## Results for crystals that contain copper: maximum atomic spin moment and Fermi velocity

Each row of the table is one of 16 crystals that contain copper. The columns hold maximum atomic spin moment and Fermi velocity, and these were computed in VASP with PBE.

\begin{tabular}{lrrr}
\hline
crystal & structure & max. spin moment of an atom (μB) & mean Fermi velocity (×10⁵ m/s) \\
\hline
Co3Cu & Cu3Au type & 1.709 & 2.9 \\
CoNiCuIr & Pmm2 & 1.451 & 2.5 \\
CoCuPt & P3m1 & 1.810 & 3.5 \\
ZnCuO2 & P-4m2 & 0.513 & 1.9 \\
CuAuPtRu & Pmm2 & 0.505 & 2.5 \\
Co2NiCu & Pmm2 & 1.699 & 2.6 \\
Ni2Cu & CdI2 type & 0.456 & 2.4 \\
NiCuRh & Fmm2 & 0.611 & 2.7 \\
GdCu & CsCl type & 6.813 & 4.2 \\
CdCuO2 & R3m & 0.286 & 1.8 \\
CoCu & R-3m & 1.604 & 3.5 \\
NiCu2Pt & Pmm2 & 0.170 & 2.7 \\
Co2CuAg & P-6m2 & 1.745 & 3.2 \\
CoCu2Ag & P2/m & 1.559 & 3.0 \\
Co2CuAg & P3m1 & 1.719 & 4.5 \\
CoCu3 & P-6m2 & 1.573 & 4.3 \\
\hline
\end{tabular}

The highest Fermi velocity in this set belongs to Co2CuAg (P3m1), and the lowest Fermi velocity belongs to CdCuO2. Their values are 4.5 ×10⁵ m/s and 1.8 ×10⁵ m/s. The maximum atomic spin moment and the Fermi velocity tend to move together. A crystal with a larger maximum atomic spin moment usually has a higher Fermi velocity as well. The tendency does not hold everywhere. Take ZnCuO2 and NiCu2Pt. The maximum atomic spin moment of ZnCuO2 is 0.513 μB and that of NiCu2Pt is 0.170 μB, so ZnCuO2 has the larger maximum atomic spin moment. Even so, the Fermi velocity of ZnCuO2 is lower than that of NiCu2Pt, 1.9 ×10⁵ m/s compared with 2.7 ×10⁵ m/s. Likewise, compare Co2CuAg (P-6m2) with CoCu3. The maximum atomic spin moment is larger for Co2CuAg (P-6m2), at 1.745 μB rather than 1.573 μB. The Fermi velocity does not follow this order. It is lower for Co2CuAg (P-6m2), 3.2 ×10⁵ m/s against 4.3 ×10⁵ m/s. Co3Cu has a maximum atomic spin moment of 1.709 μB and Co2CuAg (P3m1) one of 1.719 μB, so the two are nearly equal in this respect. Their Fermi velocity tells a different story: 2.9 ×10⁵ m/s for Co3Cu, 4.5 ×10⁵ m/s for Co2CuAg (P3m1). The 9 crystals that contain cobalt have a mean Fermi velocity of 3.3 ×10⁵ m/s. For the rest, the mean is 2.6 ×10⁵ m/s.